### Results for crystals of two elements: formation energy, Fermi velocity and c-axis product of resistivity and mean free path

This table covers 11 crystals of two elements. For each it gives formation energy, Fermi velocity and c-axis product of resistivity and mean free path, as calculated with r2SCAN using the unnamed code.

| crystal | structure | formation energy (eV/atom) | mean Fermi velocity (×10⁵ m/s) | c-axis product of resistivity and mean free path (×10⁻¹⁶ Ω m²) |
|---|---|---|---|---|
| ZrS | P4/nmm | -1.6900 | 5.0 | 25.985 |
| Zr2N | CdI2 type | -1.3484 | 2.7 | 10.128 |
| LaPd2 | P6/mmm | -0.7814 | 4.6 | 29.410 |
| TaPd2 | I4/mmm | -0.4537 | 4.6 | 14.887 |
| In2Pd | P4/mmm | -0.4249 | 10.3 | 10.001 |
| AgO | P4_2/mmc | -0.1547 | 3.6 | 12.568 |
| NbRh | NiAs type | -0.1209 | 4.5 | 8.399 |
| TiNb3 | P4/mmm | 0.0364 | 4.0 | 5.941 |
| Ti3W | P4/mmm | 0.0800 | 3.0 | 10.759 |
| CuAg3 | I4/mmm | 0.0900 | 13.0 | 8.292 |
| CuPt | NiAs type | 0.2840 | 2.8 | 6.902 |

The formation energy and the c-axis product of resistivity and mean free path tend to run opposite. A higher formation energy usually comes with a smaller c-axis product of resistivity and mean free path. TaPd2 and Zr2N go against this. The formation energy of TaPd2 is higher, -0.4537 eV/atom against -1.3484 eV/atom. Yet its c-axis product of resistivity and mean free path is larger, 14.887 ×10⁻¹⁶ Ω m² against 10.128 ×10⁻¹⁶ Ω m².

Ti3W and In2Pd likewise do not follow the tendency. With 0.0800 eV/atom, the formation energy of Ti3W is higher than the -0.4249 eV/atom of In2Pd. Its c-axis product of resistivity and mean free path of 10.759 ×10⁻¹⁶ Ω m² is nonetheless larger than 10.001 ×10⁻¹⁶ Ω m². The mean c-axis product of resistivity and mean free path is 18.099 ×10⁻¹⁶ Ω m² for the 3 crystals that contain palladium and 11.122 ×10⁻¹⁶ Ω m² for the rest. LaPd2 has the largest c-axis product of resistivity and mean free path in the table, 29.410 ×10⁻¹⁶ Ω m². TiNb3 has the smallest c-axis product of resistivity and mean free path, 5.941 ×10⁻¹⁶ Ω m².